**Computed formation energy and mean nearest-neighbour distance of crystals that contain fluorine**

For 8 crystals that contain fluorine, the formation energy and mean nearest-neighbour distance were calculated with PBE+D3(BJ) in ABINIT. The results are given below. Unlike the other columns, the mean atomic mass follows from the formula alone.

```
crystal,structure,mean atomic mass (u),formation energy (eV/atom),mean nearest-neighbour distance (Å)
Cs2SiF6,Fm-3m,45.32,-3.21,2.05
Cs2PbF6,Fm-3m,65.22,-2.44,2.37
RbF,zinc blende,52.23,-2.62,2.71
AlAg2F5,P4/mmm,42.21,-2.16,2.03
Cs2GeF6,Fm-3m,50.27,-2.80,2.15
RbF,rock salt,52.23,-2.73,2.85
KAlAgF5,Pmmm,33.62,-2.71,2.05
RbF,CsCl type,52.23,-2.66,2.96
```

Across the table, RbF (CsCl type) is at the top end of the mean nearest-neighbour distance range with 2.96 Å, and AlAg2F5 is at the bottom end with 2.03 Å. The mean nearest-neighbour distance mostly increases along with the mean atomic mass, with some exceptions. Compare Cs2PbF6 and RbF (rock salt): the mean atomic mass is 65.22 u for Cs2PbF6 and 52.23 u for RbF (rock salt), so Cs2PbF6 has the higher mean atomic mass. Its mean nearest-neighbour distance is nevertheless smaller, at 2.37 Å against 2.85 Å.